This table covers 8 films that contain magnesium. For each, it gives the work function and density of states near the Fermi level, calculated with LDA in CP2K 2026.2. Structural relaxation was done separately, with PBEsol.

```
crystal          crystal structure                    film  work function (eV)  DOS within 0.2 eV of the Fermi level (states/eV per atom)
LaMg2Ni(001)                  Cmcm                  16.5 Å               3.356                                                      0.541
Y2MgC2(11-20)                P-6m2                   5.6 Å               3.535                                                      0.539
MgAl5(010)                       –  7 Å, Al at the surface               3.952                                                      0.471
MgAl3In2(010)                    –  7 Å, In at the surface               4.019                                                      0.421
Mg4AlSb(11-20)                R-3m                   7.0 Å               4.144                                                      0.444
MgMn2ZnGe2(100)                  –  8 Å, Zn at the surface               4.296                                                      0.660
MgCu4P2(001)                     –  9 Å, Mg at the surface               5.088                                                      0.164
MgNi4S6(0001)                  R-3                  16.0 Å               5.157                                                      0.678
```

In this table, density of states near the Fermi level and work function show no clear relation. The largest work function in the table belongs to MgNi4S6(0001) (5.157 eV). The smallest work function belongs to LaMg2Ni(001) (3.356 eV).